## Ionisation energy, band gap and electron affinity of films with (100) faces

Using VASP 6.6.1 at the PBEsol+D3(BJ) level, we obtain the ionisation energy, band gap and electron affinity for 7 films with (100) faces. The table below summarizes them. We take the crystal structures from relaxations carried out beforehand with PBE.

```
crystal          crystal structure                    film  ionisation energy (eV)  band gap (eV)  electron affinity (eV)
Na6PbO5(100)                  I4mm                  11.7 Å                    3.67            0.2                     3.5
SiO2(100)                        –  13 Å, O at the surface                    8.56            4.5                     4.0
Al2Ga3As5(100)                Imm2                   8.1 Å                    5.15            1.1                     4.1
Ga2SeS2(100)                  Imm2                   5.6 Å                    5.94            1.7                     4.3
AlInO3(100)                   C2/m                  12.8 Å                    6.70            2.3                     4.4
MgHg2Te2Se(100)              I-4m2                   9.2 Å                    5.36            0.8                     4.5
AlGa2As2N(100)               I-4m2                   3.8 Å                    4.91            0.4                     4.5
```

The ionisation energy and the band gap largely move together: where the ionisation energy is higher, the band gap is usually larger too. Compare MgHg2Te2Se(100) with Al2Ga3As5(100). The ionisation energy of MgHg2Te2Se(100) is higher (5.36 eV against 5.15 eV), while its band gap is smaller (0.8 eV against 1.1 eV). A mean band gap of 2.3 eV characterizes the 3 crystals that contain oxygen, compared with 1.0 eV for the others.